The table lists the lattice parameter a and lattice parameter b of 12 crystals of space group P2/m that contain nitrogen, calculated with MACE-MPA-0 in MACE 0.3.16. No calculation is involved in the mean atomic mass. It is fixed by the formula.

<table>
<tr><th>crystal</th><th>mean atomic mass (u)</th><th>a (Å)</th><th>b (Å)</th></tr>
<tr><td>Zr2CrMo5N8</td><td>52</td><td>5.08</td><td>2.9186</td></tr>
<tr><td>Y6ScAlN8</td><td>45</td><td>5.87</td><td>3.3797</td></tr>
<tr><td>Sc5Al3N8</td><td>26</td><td>5.41</td><td>3.0915</td></tr>
<tr><td>Y6ScGaN8</td><td>48</td><td>5.95</td><td>3.3889</td></tr>
<tr><td>Y6ScInN8</td><td>50</td><td>5.95</td><td>3.4326</td></tr>
<tr><td>Hf2TiCrN4</td><td>64</td><td>5.23</td><td>3.1388</td></tr>
<tr><td>TaNb7N8</td><td>59</td><td>5.56</td><td>3.1101</td></tr>
<tr><td>Y6ScBN8</td><td>44</td><td>6.08</td><td>3.2894</td></tr>
<tr><td>WMoN</td><td>98</td><td>5.02</td><td>2.8942</td></tr>
<tr><td>LuSc2InN4</td><td>54</td><td>5.61</td><td>3.2714</td></tr>
<tr><td>HfTi2NbN4</td><td>53</td><td>5.34</td><td>3.0852</td></tr>
<tr><td>ScGa2InN4</td><td>44</td><td>5.41</td><td>3.1660</td></tr>
</table>

Crystals with a larger lattice parameter b tend to have a larger lattice parameter a as well. Compare Hf2TiCrN4 and Sc5Al3N8: lattice parameter b 3.1388 Å and 3.0915 Å, lattice parameter a 5.23 Å and 5.41 Å. Despite the larger lattice parameter b, Hf2TiCrN4 has the smaller lattice parameter a. Crystals that contain yttrium, 4 in total, average 5.96 Å in lattice parameter a. The remaining crystals average 5.33 Å.